Here we give the effective electron mass, effective hole mass and minimum direct gap of 6 crystals that contain silicon. The values come from RPBE calculations in ABINIT. We did not relax the structures again. They had been relaxed with PBEsol before.

```
crystal    structure  electron mass (mₑ)  hole mass (mₑ)  minimum direct gap (eV)
YScSi2O7          C2                2.18            2.53                    5.118
MgZnSi2N4         Pc                0.34            1.17                    4.082
Si3N4         P6_3/m                0.51            1.05                    4.614
SiC             P3m1                0.36            0.57                    2.918
SiSnC2          P3m1                0.41            0.48                    1.828
Si4Ge            R3m                0.28            0.19                    1.353
```

YScSi2O7 has the largest effective electron mass in the table, 2.18 mₑ. Si4Ge has the smallest, 0.28 mₑ. Crystals with a larger minimum direct gap mostly have a larger effective electron mass as well. There are exceptions. SiSnC2 and MgZnSi2N4 are a counterexample. With 4.082 eV against 1.828 eV, MgZnSi2N4 has the larger minimum direct gap. But its effective electron mass is smaller: 0.34 mₑ, against 0.41 mₑ for SiSnC2.